Table of surface energy and work function for films with (110) faces

Calculated surface energy and work function are given here for 9 films with (110) faces. The method is PBEsol, and the program is GPAW.

\begin{tabular}{lrrrr}
\hline
crystal & crystal structure & film & surface energy (J/m²) & work function (eV) \\
\hline
CeHfN2(110) & P4/mmm & 7.1 Å & 1.02 & 1.87 \\
ZrCd2(110) & I4/mmm & 4.4 Å & 1.30 & 3.93 \\
TaMo2SbN2(110) & P4mm & 4.4 Å & 1.07 & 4.17 \\
TiTaCoRu(110) & P4mm & 4.3 Å & 2.26 & 4.41 \\
In2Pt(110) & antifluorite & 9.0 Å & 1.05 & 4.43 \\
Ga2Cu(110) & antifluorite & 10.2 Å & 1.07 & 4.52 \\
FeNi(110) & P4/mmm & 3.4 Å & 2.65 & 4.70 \\
TaMn2Al(110) & Heusler & 8.4 Å & 2.73 & 4.73 \\
AlSb(110) & Cmcm & 12.5 Å & 0.51 & 4.73 \\
\hline
\end{tabular}

The surface energy ranges from 0.51 J/m² for AlSb(110) to 2.73 J/m² for TaMn2Al(110). Sorting the table by the surface energy does not bring the work functions into any clear order. The mean surface energy is 2.02 J/m² for crystals that contain tantalum. There are 3 of them. The remaining crystals average 1.27 J/m².